### Point defects in crystals that contain phosphorus compared by distance to the site's neighbours and change in volume per atom

We ran PET-OMat-S calculations in UPET for 11 point defects in crystals that contain phosphorus, and the table gives their distance to the site's neighbours and change in volume per atom.

```
crystal     crystal structure                                             defect  mean distance to neighbours (Å)  change in volume (%)
Nb2AsP                   Imm2                                             20% Ge                            2.645                 0.183
Cs2TiPS                  Pmmm                         Si-doped, cell of 25 atoms                            2.651                 0.983
CdGeP2                  I-42d                         Sn-doped, cell of 32 atoms                            2.689                 2.411
Li2ZnCdP2               P-4m2                                             25% Sn                            2.754                 8.215
Fe2P                    P-62m                         As-doped, cell of 27 atoms                            2.353                 1.623
AlGa2P3                  P3m1                                           12.5% Si                            2.309                −0.962
TaNb3AsP3                  C2                                           16.7% Se                            2.657                 1.251
HfCu2P2                 P-3m1                         Ta-doped, cell of 30 atoms                            2.627                −0.885
Ga3In3As5P               Pmm2                         Si-doped, cell of 24 atoms                            2.396                −2.043
CrP                      Pnma                         Mn-doped, cell of 32 atoms                            2.338                −0.220
Mg2PBr                     Cm  11.1% Se, −3% biaxial strain in the (11-20) plane                            2.594                 0.257
```

No crystal here exceeds the distance to the site's neighbours of Li2ZnCdP2 with 25% Sn, which is 2.754 Å, and none falls below that of AlGa2P3 with 12.5% Si, which is 2.309 Å. There is a tendency for the change in volume per atom to be larger in crystals whose distance to the site's neighbours is larger.

Compare Nb2AsP with 20% Ge with As-doped Fe2P. With 2.645 Å, Nb2AsP with 20% Ge has a larger distance to the site's neighbours than As-doped Fe2P (2.353 Å), and still its change in volume per atom of 0.183 % is smaller than that of As-doped Fe2P, which is 1.623 %. Si-doped Ga3In3As5P and Mn-doped CrP also go against the tendency. The distance to the site's neighbours of Si-doped Ga3In3As5P is larger, at 2.396 Å compared with 2.338 Å for Mn-doped CrP, but its change in volume per atom is smaller, with −2.043 % against −0.220 %.